# Calculated refractive index and lattice parameter a for crystals with the half-Heusler structure

Listed are 8 crystals with the half-Heusler structure with their refractive index and lattice parameter a, as calculated with PBEsol in Quantum ESPRESSO 7.5.

| crystal | long-wavelength refractive index | a (Å) |
|---|---|---|
| NaSrSb | 2.605 | 7.56 |
| ZrIrSb | 4.005 | 6.29 |
| ZrPtSi | 4.017 | 6.07 |
| HfPtSi | 3.913 | 6.05 |
| LiMgP | 2.655 | 5.97 |
| TiPtSi | 4.232 | 5.84 |
| CaHF | 1.713 | 5.39 |
| ZrNF | 2.612 | 5.15 |

Across these crystals, the lattice parameter a gives no clear indication of the refractive index. Separating the 3 crystals that contain silicon gives a mean refractive index of 4.054 for them and 2.718 for the rest. The refractive index ranges from 1.713 for CaHF to 4.232 for TiPtSi.